For 6 films that contain iron, the net spin moment per atom and work function were calculated with VASP at the PBE level. The results are given in the table.

| crystal | crystal structure | film | net moment per atom (μB) | work function (eV) |
|---|---|---|---|---|
| Fe2Co3Pt(100) | – | 8 Å, Pt at the surface | 1.88 | 4.9 |
| Fe3Ge(111) | Cu3Au type | 10.5 Å | 1.68 | 4.6 |
| FeB(010) | Pnma | 4.4 Å | 0.78 | 4.9 |
| In2Fe3Rh5(110) | – | 11 Å, In at the surface | 1.31 | 4.3 |
| FeCl2(100) | rutile | 5.9 Å | 1.33 | 5.7 |
| FeCo2(0001) | – | 12 Å, Co at the surface | 1.94 | 4.9 |

The net spin moment per atom ranges from 0.78 μB for FeB(010) to 1.94 μB for FeCo2(0001). From the values obtained, no clear connection between the net spin moment per atom and the work function is found. A pair with closely matching net spin moments per atom is formed by In2Fe3Rh5(110) (1.31 μB) and FeCl2(100) (1.33 μB). Their work functions are nevertheless clearly apart, at 4.3 eV and 5.7 eV.